### Crystals of space group Pm that contain phosphorus compared by transverse speed of sound and shear modulus

The table lists the transverse speed of sound and shear modulus of 9 crystals of space group Pm that contain phosphorus, calculated with PET-OMat-S in UPET 0.3.1.

```
crystal     transverse speed of sound (km/s)  shear modulus (GPa)
TaNb3P3N                               3.848                116.9
MnRhB2P2                               3.809                 87.0
Al4PN3                                 5.415                 86.5
Cr3Ru3P2                               3.117                 82.1
FeNiP                                  3.281                 78.6
Al3BP2N2                               5.169                 75.9
Th3YP8                                 2.882                 56.2
AlGa2TlP4                              2.963                 40.0
Ga3In3SbP5                             2.700                 33.5
```

On the whole, entries whose transverse speed of sound is higher also show a higher shear modulus. Al4PN3 runs against this trend: its transverse speed of sound is higher than that of TaNb3P3N (5.415 km/s against 3.848 km/s), yet its shear modulus, at 86.5 GPa, is lower than the 116.9 GPa of TaNb3P3N. Of all entries, TaNb3P3N has the highest shear modulus, at 116.9 GPa, and Ga3In3SbP5 the lowest, at 33.5 GPa.

Not all of these crystals are necessarily possible to make, since some exist only on paper, and calculations of this kind cannot decide this.